Crystals of space group P3m1 that contain phosphorus: maximum zone-centre phonon frequency without LO shift and lattice parameter a

This table contains calculated values of maximum zone-centre phonon frequency without LO shift and lattice parameter a for 11 crystals of space group P3m1 that contain phosphorus. The calculations used PBE and were carried out in ABINIT 10.8.3.

| crystal | max. phonon at Γ, no LO shift (cm⁻¹) | a (Å) |
|---|---|---|
| B2PN | 953.63 | 2.8965 |
| AlB2SbP2 | 689.84 | 3.6161 |
| Al3P2N | 659.25 | 3.6349 |
| Al2PN | 634.48 | 3.4880 |
| Ga3P2N | 552.81 | 3.6924 |
| AlGaInP3 | 421.92 | 3.9998 |
| AlGaSbP | 364.90 | 4.1211 |
| GaInP2 | 339.04 | 4.0431 |
| Ga2AsP | 337.12 | 3.9676 |
| GaInSbP | 312.82 | 4.2907 |
| In2AsP | 288.49 | 4.2889 |

The largest lattice parameter a in the table belongs to GaInSbP (4.2907 Å), the smallest to B2PN (2.8965 Å). Crystals with a larger lattice parameter a mostly have a lower maximum zone-centre phonon frequency without LO shift. Compare AlGaSbP (lattice parameter a 4.1211 Å, maximum zone-centre phonon frequency without LO shift 364.90 cm⁻¹) with Ga2AsP (lattice parameter a 3.9676 Å, maximum zone-centre phonon frequency without LO shift 337.12 cm⁻¹). Here the crystal with the larger lattice parameter a has the higher maximum zone-centre phonon frequency without LO shift. Splitting the table into the 4 crystals that contain nitrogen and the remainder gives mean lattice parameters a of 3.4280 Å and 4.0468 Å, respectively.